# Gallium-doped crystals: substitution energy and maximum gap near the Fermi level

This table records the substitution energy and maximum gap near the Fermi level calculated for 12 gallium-doped crystals. Quantum ESPRESSO 7.5 was used with PBEsol throughout.

| crystal | crystal structure | defect | substitution energy (eV) | max. gap near the Fermi level (eV) |
|---|---|---|---|---|
| Sc3InN4 | C2/m | Ga-doped, cell of 32 atoms | -0.49 | 0.58 |
| ZnSiN2 | R3m | Ga-doped, cell of 28 atoms | 1.03 | 0.92 |
| ZnCdSn2O6 | R3 | Ga-doped, cell of 40 atoms | 1.53 | 1.35 |
| AlP | wurtzite | Ga-doped, cell of 36 atoms | 0.38 | 1.78 |
| SiC | wurtzite | Ga-doped, cell of 36 atoms | 2.57 | 2.09 |
| HfSiO4 | Cmmm | Ga-doped, cell of 24 atoms | 3.31 | 2.20 |
| HfSi2SnO8 | I-4m2 | Ga-doped, cell of 36 atoms | 5.56 | 2.74 |
| AlN | P6_3/mmc | Ga-doped, cell of 32 atoms | 2.26 | 3.08 |
| BaAl2Sb2O7 | R32 | Ga-doped, cell of 48 atoms | 2.90 | 3.25 |
| Si2GeN4 | Pm | Ga-doped, cell of 28 atoms | 1.06 | 3.63 |
| SiGeO4 | C222_1 | Ga-doped, cell of 24 atoms | 2.14 | 4.23 |
| CO2 | P3_121 | Ga-doped, cell of 27 atoms | -0.86 | 5.97 |

In this set of crystals, the substitution energy gave no clear indication of the maximum gap near the Fermi level. A mean substitution energy of 2.61 eV was found for the 6 crystals that contain silicon, compared with 0.95 eV for the remaining ones. Defect energies were for neutral defects, with atoms exchanged with the pure elements.